The table lists the work function and surface energy of 9 films that contain lithium, as calculated with PBEsol in VASP 6.6.1.

```
crystal            crystal structure    film  work function (eV)  surface energy (J/m²)
LiMg7(11-20)                   P-6m2   6.3 Å               3.346                  0.790
Li5Al4(10-10)                  P-3m1   7.7 Å               3.417                  0.980
LiGaAg2(110)                 Heusler   4.4 Å               3.776                  0.866
LiRh(11-20)                  WC type   5.3 Å               3.777                  1.887
Li2AlAg(110)                   F-43m  11.0 Å               3.865                  0.974
Li4Ag2PbBi(11-20)                R3m   7.1 Å               3.996                  0.657
LiAuSn2(10-10)                 P-3m1   3.8 Å               4.281                  0.620
LiCoSeO(11-20)                   R3m   9.4 Å               4.593                  0.978
LiC6(10-10)                   P6/mmm   7.5 Å               5.566                  4.051
```

- The surface energy of LiC6(10-10), 4.051 J/m², is the highest value in the table. At the other end, 0.620 J/m² is obtained for LiAuSn2(10-10).
- When the surface energy and the work function are compared across the table, no consistent relation is found.
- A nearly equal surface energy (0.980 J/m² and 0.978 J/m²) does not imply a similar work function, as is seen for Li5Al4(10-10) and LiCoSeO(11-20), with 3.417 eV and 4.593 eV.